For each of 12 crystals of three elements, the elastic constant C33 and elastic constant C11 were calculated with PET-OMAD-S, using UPET 0.3.1, and are entered in the table.

| crystal | structure | C33 (GPa) | C11 (GPa) |
|---|---|---|---|
| Zr2Hf5C7 | I4/mmm | 504.7 | 420.5 |
| HfTaC2 | P-6m2 | 411.9 | 482.5 |
| Mg3TiB8 | P6/mmm | 321.8 | 468.4 |
| PdPtSi | P-62m | 225.1 | 292.9 |
| NbGaC2 | P-3m1 | 212.7 | 291.6 |
| GaAlP2 | I-42d | 119.9 | 119.9 |
| YVS4 | I4_1/amd | 119.6 | 100.7 |
| Cu2AuI3 | P3m1 | 82.2 | 59.0 |
| Mg4GaSb | R-3m | 82.1 | 80.0 |
| CsInSe2 | I4/mcm | 71.6 | 34.7 |
| ZnIn2S4 | I-4 | 53.1 | 47.0 |
| SrP2C | R-3m | 42.4 | 30.2 |

Where the elastic constant C11 is higher, the elastic constant C33 tends to be higher as well. The trend fails for HfTaC2 and Zr2Hf5C7. Although the elastic constant C11 of HfTaC2 is higher (482.5 GPa, against 420.5 GPa), its elastic constant C33 is lower, at 411.9 GPa against 504.7 GPa. For the 4 entries that contain carbon, the mean elastic constant C33 comes to 292.9 GPa, against 134.4 GPa for the others. Zr2Hf5C7 has the highest elastic constant C33, at 504.7 GPa. SrP2C has the lowest, at 42.4 GPa.